### Crystals of space group Cmcm that contain oxygen compared by Young's modulus, longitudinal speed of sound and volume per atom

The table lists the Young's modulus, longitudinal speed of sound and volume per atom of 12 crystals of space group Cmcm that contain oxygen, calculated with PBEsol in the unnamed plane-wave code.

| crystal | Young's modulus (GPa) | longitudinal speed of sound (km/s) | volume per atom (Å³) |
|---|---|---|---|
| K2CrO4 | 34.0 | 4.255 | 17.65 |
| CaRuO3 | 222.8 | 7.128 | 10.90 |
| MgZr2O5 | 158.8 | 7.198 | 13.37 |
| Ti2AlO5 | 212.2 | 8.705 | 10.71 |
| BaMgSO | 88.2 | 4.931 | 19.84 |
| MoO3 | 135.2 | 6.525 | 14.10 |
| MnSeO4 | 77.8 | 4.891 | 13.02 |
| Ba2SrO3 | 88.6 | 4.516 | 18.75 |
| TiAl2O5 | 254.2 | 9.372 | 10.16 |
| MgSeO4 | 103.5 | 5.606 | 12.21 |
| CaSeO4 | 70.5 | 5.083 | 13.88 |
| BaSr2O3 | 103.0 | 4.904 | 17.63 |

Crystals with a higher longitudinal speed of sound mostly also have a higher Young's modulus. CaSeO4 has a higher longitudinal speed of sound than Ba2SrO3 (5.083 km/s against 4.516 km/s), but its Young's modulus is lower (70.5 GPa against 88.6 GPa). The longitudinal speed of sound ranges from 4.255 km/s for K2CrO4 to 9.372 km/s for TiAl2O5. For the 3 crystals that contain barium, the mean longitudinal speed of sound is 4.784 km/s. The rest have a mean of 6.529 km/s.